Calculated maximum shift of a host atom and defect formation energy of silicon vacancies

For 7 silicon vacancies, maximum shift of a host atom and defect formation energy were computed with UPET 0.3.1 at the PET-OMat-S level and are collected below.

| crystal | crystal structure | defect | max. shift of a host atom (Å) | defect formation energy (eV) |
|---|---|---|---|---|
| Si3Ge3N8 | Pm | Si vacancy (site 3 of 3), cell of 27 atoms | 0.257 | 11.140 |
| SiGe | Pm | Si vacancy (site 3 of 4), cell of 31 atoms | 1.980 | 2.453 |
| Si8Ge7C | C2 | Si vacancy (site 4 of 4), cell of 31 atoms | 0.548 | 2.206 |
| TiPtSi2 | Pm | Si vacancy (site 1 of 8), cell of 31 atoms | 0.180 | 1.728 |
| Si | P6_3/mmc | Si vacancy, cell of 47 atoms | 0.334 | 3.600 |
| Ni6SiGe | P4/mmm | Si vacancy, cell of 31 atoms | 0.062 | 3.499 |
| TiSi5C6 | P3m1 | Si vacancy (site 2 of 5), cell of 47 atoms | 0.246 | 6.654 |

Across these crystals, maximum shift of a host atom does not follow defect formation energy in any evident way. We find the smallest maximum shift of a host atom for the Si vacancy in Ni6SiGe, 0.062 Å, and the largest for the Si vacancy in SiGe, 1.980 Å.

Here the defects carry no charge, and their energies assume atoms are exchanged with the pure elements.